### Table of volume per atom and band gap for crystals of three elements

Calculated volume per atom and band gap (method AM05, code Quantum ESPRESSO 7.5) are tabulated for 11 crystals of three elements. The column for mean atomic mass is derived from the formula alone.

```
crystal,mean atomic mass (u),volume per atom (Å³),band gap (eV)
Si5GeN8 (F-43m),23.22,8.6,3.4
Si2CO6 (C2),18.24,10.5,6.2
ScAl3N4 (P-43m),22.74,11.4,3.2
SrTiO3 (I4/mcm),36.70,11.9,2.0
KMgF3 (cubic perovskite),24.08,13.0,7.0
NiPdAs (P-62m),80.01,13.5,0.0
CuRh2Sn (Heusler),97.02,14.3,0.0
BaZrO3 (cubic perovskite),55.31,14.8,3.1
ZrPdSi (half-Heusler),75.24,18.3,0.8
ZnAuAs (half-Heusler),112.42,19.0,0.0
Rb2PtC2 (P-3m1),78.01,26.4,1.1
```

Crystals with a larger band gap tend to have a lower mean atomic mass. The trend does not hold for KMgF3 compared with ScAl3N4. With a band gap of 7.0 eV against 3.2 eV, KMgF3 still has the higher mean atomic mass, 24.08 u against 22.74 u.